The table below collects the distance to the site's neighbours, maximum gap near the Fermi level and change in volume per atom for 10 point defects in crystals that contain phosphorus. Every value comes from a PBEsol calculation carried out in VASP.

```
crystal     crystal structure                      defect  mean distance to neighbours (Å)  max. gap near the Fermi level (eV)  change in volume (%)
Ga2AsP                   P3m1  Se-doped, cell of 32 atoms                           2.5484                                 0.4                   1.6
SrZnPF                 P4/nmm  Ge-doped, cell of 32 atoms                           2.5323                                 0.5                   0.9
Al5SbAs2P2               Imm2  Ge-doped, cell of 30 atoms                           2.4333                                 0.8                   0.9
Cs3P2Cl9                P-3m1  Zn-doped, cell of 28 atoms                           2.1753                                 2.1                   0.7
BP                zinc blende  Se-doped, cell of 54 atoms                           2.0652                                 1.0                   0.6
Al2GaAs2P                P3m1  Si-doped, cell of 24 atoms                           2.4293                                 0.9                   0.1
Al2GaP3                  P3m1                      25% Ge                           2.3868                                 1.0                   0.1
Ag3PS4                 Pmn2_1  Se-doped, cell of 32 atoms                           2.2237                                 1.0                   0.1
GaIn3P4                 P-43m  Zn-doped, cell of 32 atoms                           2.3754                                 0.8                  -0.2
AlPO4                  C222_1  Si-doped, cell of 24 atoms                           1.6404                                 5.4                  -0.8
```

In general, the maximum gap near the Fermi level runs against the distance to the site's neighbours: where the distance to the site's neighbours is larger, the maximum gap near the Fermi level is usually smaller. Set against Zn-doped GaIn3P4, Si-doped Al2GaAs2P breaks the pattern: with 2.4293 Å its distance to the site's neighbours is larger than the 2.3754 Å of Zn-doped GaIn3P4, but with 0.9 eV its maximum gap near the Fermi level is larger than the 0.8 eV of Zn-doped GaIn3P4. The maximum gap near the Fermi level is largest for Si-doped AlPO4, with 5.4 eV, and smallest for Se-doped Ga2AsP, with 0.4 eV.